## Table of mean nearest-neighbour distance and minimum direct gap for films with (100) faces

This table gives the mean nearest-neighbour distance and minimum direct gap of 7 films with (100) faces, as obtained from r2SCAN+D3(BJ) calculations carried out in the unnamed plane-wave code.

\begin{tabular}{lrrrr}
\hline
crystal & crystal structure & film & mean nearest-neighbour distance (Å) & minimum direct gap (eV) \\
\hline
Zn2GeSnAs4(100) & I-4 & 5.7 Å & 2.43 & 0.234 \\
Ag2SnSeS2(100) & Cmc2\_1 & 6.1 Å & 2.42 & 1.908 \\
NaScZn4N4(100) & P2/m & 11.5 Å & 2.05 & 1.168 \\
SrO2(100) & Cmcm & 10.3 Å & 1.82 & 3.031 \\
SiO2(100) & rutile & 8.4 Å & 1.72 & 5.659 \\
ZrHfO4(100) & Pmmn & 3.6 Å & 1.98 & 4.240 \\
V2O5(100) & Pmmn & 5.3 Å & 1.66 & 2.790 \\
\hline
\end{tabular}

Looking down the table, one sees that the mean nearest-neighbour distance mostly runs opposite to the minimum direct gap: crystals with a larger minimum direct gap usually have a smaller mean nearest-neighbour distance. A comparison of ZrHfO4(100) with V2O5(100) runs against this tendency: ZrHfO4(100) has a larger minimum direct gap (4.240 eV against 2.790 eV), and yet its mean nearest-neighbour distance, 1.98 Å, is larger than the 1.66 Å of V2O5(100). For the 4 crystals that contain oxygen, the mean minimum direct gap comes to 3.930 eV. The other crystals give a mean of 1.103 eV.